Table of electron affinity, ionisation energy and minimum direct gap for films that contain oxygen

The calculations covered 9 films that contain oxygen. They were done in GPAW 26.7.0 with PBE0@PBE. The table records the electron affinity, ionisation energy and minimum direct gap for each. The geometries came from an earlier relaxation with r2SCAN.

| crystal | crystal structure | film | electron affinity (eV) | ionisation energy (eV) | minimum direct gap (eV) |
|---|---|---|---|---|---|
| BaMgC2O6(11-20) | R-3m | 5.0 Å | 1.727 | 8.249 | 6.524 |
| BaZrO3(100) | I4/mcm | 11.9 Å | 1.385 | 7.442 | 6.159 |
| NaIO4(001) | I4_1/a | 14.7 Å | 4.943 | 9.958 | 5.015 |
| HfSnO4(110) | I4_1md | 7.3 Å | 4.571 | 9.337 | 4.773 |
| NaNO2(010) | Imm2 | 13.6 Å | 3.319 | 7.954 | 4.706 |
| Ge2N2O(110) | Cmc2_1 | 14.8 Å | 3.564 | 7.896 | 4.475 |
| Ba2YTaO6(110) | Fm-3m | 6.0 Å | 2.195 | 6.518 | 4.345 |
| LaSO(110) | Cmce | 10.9 Å | 0.969 | 4.602 | 3.713 |
| Cs2O(11-20) | R-3m | 6.2 Å | 1.049 | 3.786 | 2.776 |

NaIO4(001) had the highest ionisation energy in the table, 9.958 eV. Cs2O(11-20) had the lowest, 3.786 eV. We saw a tendency in the table. Where the electron affinity was larger, the ionisation energy was mostly higher too. Compare Ge2N2O(110) with BaMgC2O6(11-20). The electron affinity of Ge2N2O(110) was 3.564 eV, that of BaMgC2O6(11-20) was 1.727 eV. The ionisation energy came to 7.896 eV and 8.249 eV. So the ionisation energy of Ge2N2O(110) was lower, against the tendency.